**Table: mean nearest-neighbour distance and birefringence of crystals that contain chlorine**

Below: mean nearest-neighbour distance and birefringence for 11 crystals that contain chlorine, as calculated with PBE in VASP.

| crystal | structure | mean nearest-neighbour distance (Å) | birefringence, extraordinary less ordinary index |
|---|---|---|---|
| KClO3 | R3m | 1.79 | -0.121 |
| Li6BrClO2 | P4/mmm | 2.12 | -0.005 |
| LiCl | wurtzite | 2.39 | 0.010 |
| LuClO | P4/nmm | 2.47 | -0.222 |
| CsRbTiCl6 | F-43m | 2.66 | 0.000 |
| Cs2TiCl6 | Fm-3m | 2.67 | 0.000 |
| NaCl | P6_3/mmc | 2.76 | 0.030 |
| CsRbInAgCl6 | F-43m | 2.82 | 0.000 |
| Cs2NaInCl6 | Fm-3m | 2.83 | 0.000 |
| LaCl3 | P6_3/m | 2.96 | 0.092 |
| CsTlCl2 | P-3m1 | 3.36 | 0.011 |

- At the top of the range for birefringence stood LaCl3 with 0.092, and at the bottom stood LuClO with -0.222.
- Crystals with a higher birefringence mostly had a larger mean nearest-neighbour distance as well.
- Against this tendency, the mean nearest-neighbour distance of LiCl (2.39 Å) was smaller than that of Cs2TiCl6 (2.67 Å), even though LiCl had the higher birefringence (0.010 against 0.000).
- Li6BrClO2 and LuClO also went against the trend. Li6BrClO2 had the higher birefringence of the two (-0.005 against -0.222), but its mean nearest-neighbour distance was smaller, at 2.12 Å against 2.47 Å for LuClO.
- For the 3 crystals that contain oxygen, the mean birefringence came to -0.116. For the remaining crystals it came to 0.018.